### Values of product of resistivity and mean free path, basal-plane Drude plasma energy, density and volume per atom in crystals that contain platinum

Below you will find 9 crystals that contain platinum, each with its product of resistivity and mean free path, basal-plane Drude plasma energy, density and volume per atom as calculated in the unnamed plane-wave code with r2SCAN.

| crystal | resistivity × mean free path (×10⁻¹⁶ Ω m²) | basal-plane Drude plasma energy (eV) | density (g/cm³) | volume per atom (Å³) |
|---|---|---|---|---|
| AgPt (P4/nmm) | 8.976 | 6.83 | 15.602 | 16.12 |
| Pt2W (I4/mmm) | 34.968 | 2.63 | 20.511 | 15.49 |
| AlPt (R-3m) | 10.631 | 6.20 | 12.463 | 14.79 |
| PtRh (P4/mmm) | 3.314 | 9.03 | 17.066 | 14.50 |
| NbCu2Pt (P4/mmm) | 6.436 | 6.20 | 11.958 | 14.41 |
| LiPt (WC type) | 9.691 | 8.31 | 12.308 | 13.63 |
| Al3Ni2Pt (P4/mmm) | 8.480 | 7.03 | 8.609 | 12.65 |
| Al3CoNiPt (P4mm) | 12.515 | 5.06 | 8.741 | 12.46 |
| CoPtO2 (R-3m) | 22.301 | 5.91 | 11.603 | 10.23 |

PtRh has the highest basal-plane Drude plasma energy in the table, at 9.03 eV. The lowest basal-plane Drude plasma energy belongs to Pt2W, at 2.63 eV. On the whole, the product of resistivity and mean free path goes down as the basal-plane Drude plasma energy goes up: where the basal-plane Drude plasma energy is higher, the product of resistivity and mean free path is mostly smaller. The tendency does not hold for LiPt and NbCu2Pt. Although LiPt has a higher basal-plane Drude plasma energy (8.31 eV against 6.20 eV), its product of resistivity and mean free path (9.691 ×10⁻¹⁶ Ω m²) is larger than that of NbCu2Pt (6.436 ×10⁻¹⁶ Ω m²).